**Substitution energy, change in volume per atom and distance to the site's neighbours of point defects in crystals that contain molybdenum from calculation**

The following table gives substitution energy, change in volume per atom and distance to the site's neighbours for 10 point defects in crystals that contain molybdenum. The values were obtained with rev-vdW-DF2, as implemented in Quantum ESPRESSO 7.5.

| crystal | crystal structure | defect | substitution energy (eV) | change in volume (%) | mean distance to neighbours (Å) |
|---|---|---|---|---|---|
| TaMoTe2S2 | P-6m2 | Sb-doped, cell of 24 atoms | 3.2 | 5.8 | 2.6623 |
| TaMoS4 | P-6m2 | Te-doped, cell of 24 atoms | 1.6 | 3.5 | 2.7948 |
| TiMoTe2S2 | P3m1 | Sb-doped, cell of 24 atoms | 1.9 | 2.4 | 2.7449 |
| WMoTeS3 | P3m1 | Cl-doped, cell of 24 atoms | 1.0 | 0.7 | 2.5376 |
| WMoTe4 | P-6m2 | I-doped, cell of 24 atoms | 0.6 | -0.3 | 2.7774 |
| WMo3Te4S4 | P3m1 | Br-doped, cell of 36 atoms | 0.4 | -0.9 | 2.6249 |
| W2Mo2Te3S5 | P3m1 | As-doped, cell of 36 atoms | 0.3 | -0.9 | 2.5851 |
| WMoTe3S | P3m1 | Se-doped, cell of 24 atoms | -0.7 | -1.0 | 2.5373 |
| MoSeS | P-6m2 | As-doped, +2% biaxial strain in the (0001) plane, cell of 24 atoms | 1.5 | -1.4 | 2.5166 |
| MoTe2 | P6_3/mmc | Cl-doped, cell of 24 atoms | -0.2 | -1.4 | 2.4816 |

As a tendency, the change in volume per atom is larger for the crystals with a higher substitution energy. As-doped MoSeS and Br-doped WMo3Te4S4 run against this tendency. The substitution energy is 1.5 eV for As-doped MoSeS and 0.4 eV for Br-doped WMo3Te4S4, but the change in volume per atom of As-doped MoSeS, -1.4 %, is smaller than that of Br-doped WMo3Te4S4, -0.9 %. The substitution energy ranges from -0.7 eV for Se-doped WMoTe3S to 3.2 eV for Sb-doped TaMoTe2S2. The defects carry no charge, and the pure elements serve as the reservoir for exchanged atoms in the energies.